We run PBE calculations in CP2K 2026.2 on 10 films with (101) faces and collect their surface energy and density of states near the Fermi level in the table below.

```
crystal        crystal structure    film  surface energy (J/m²)  DOS within 0.2 eV of the Fermi level (states/eV per atom)
Ni2B(101)                 I4/mcm   6.5 Å                    2.3                                                        0.7
HfWO4(101)                P4/mmm   8.7 Å                    1.0                                                        0.6
Al4CuPt(101)              P4/mmm  13.4 Å                    1.2                                                        0.4
CoPtSi4(101)              P4/mmm   9.6 Å                    1.1                                                        0.2
ZrH(101)                P4_2/mmc   5.4 Å                    1.5                                                        1.0
TiH2(101)                 I4/mmm   5.1 Å                    1.3                                                        0.7
Ta2Co(101)                I4/mcm   9.7 Å                    2.9                                                        1.1
LaCo2Ge2(101)             I4/mmm   3.8 Å                    1.4                                                        0.5
Ta2Ni(101)                I4/mcm   5.7 Å                    2.8                                                        1.2
Pt2Si(101)                I4/mmm   9.8 Å                    1.3                                                        0.3
```

The table shows a clear tendency. Crystals whose density of states near the Fermi level is higher mostly have a surface energy that is higher too. One exception shows up with HfWO4(101) and Pt2Si(101): HfWO4(101) has the higher density of states near the Fermi level (0.6 states/eV per atom against 0.3 states/eV per atom), and still its surface energy is lower, 1.0 J/m² against 1.3 J/m². The density of states near the Fermi level runs from 0.2 states/eV per atom for CoPtSi4(101) up to 1.2 states/eV per atom for Ta2Ni(101).